**Calculated lattice parameter b and volume per atom of crystals of space group Pmmm that contain iridium**

The table lists the lattice parameter b and volume per atom of 6 crystals of space group Pmmm that contain iridium, calculated with PET-OMAD-S in UPET 0.3.1. Mean atomic masses are taken from the chemical formula, not calculated.

| crystal | mean atomic mass (u) | b (Å) | volume per atom (Å³) |
|---|---|---|---|
| Al5Ir | 54.52 | 3.83 | 14.92 |
| Al6PtIr2 | 82.38 | 4.27 | 17.02 |
| Al3CuPtIr | 88.63 | 4.16 | 16.03 |
| AgIrRu2 | 125.56 | 3.83 | 14.29 |
| RhIr | 147.56 | 3.81 | 13.77 |
| PdIr | 149.32 | 3.82 | 14.24 |

The lattice parameter b follows the volume per atom in most cases: a larger volume per atom, a larger lattice parameter b. The mean volume per atom is 15.99 Å³ for the 3 crystals that contain aluminium and 14.10 Å³ for all others.